## Table of Fermi velocity and density of states near the Fermi level for crystals that contain selenium

For 10 crystals that contain selenium, the Fermi velocity and density of states near the Fermi level were computed with r2SCAN using GPAW, and the results are given in the table. The chemical formula fixes the mean atomic mass, so this quantity requires no calculation.

```
crystal,structure,mean Fermi velocity (×10⁵ m/s),mean atomic mass (u),DOS within 0.2 eV of the Fermi level (states/eV per atom)
ScSe,rock salt,6.635,61.96,0.606
GaAuSe2,P-3m1,5.283,106.16,0.330
GaInSe2,P4/mmm,8.289,85.62,0.367
AuBiSe2,R-3m,5.995,140.97,0.199
Hg2SeS,R-3m,4.932,128.05,0.442
HgSnTeSe,Pmm2,7.235,131.47,0.180
TlSe,zinc blende,4.509,141.68,0.630
Cd2TeSe,R-3m,4.148,107.85,0.225
HgSe,rock salt,5.963,139.78,0.487
NiTeSe,P3m1,5.356,88.42,0.430
```

Of the crystals listed, TlSe has the highest density of states near the Fermi level, at 0.630 states/eV per atom, and HgSnTeSe has the lowest, at 0.180 states/eV per atom. No clear relation between the Fermi velocity and the density of states near the Fermi level is apparent in this table. For the 3 crystals that contain tellurium, the mean density of states near the Fermi level comes to 0.278 states/eV per atom, whereas the other crystals average 0.437 states/eV per atom.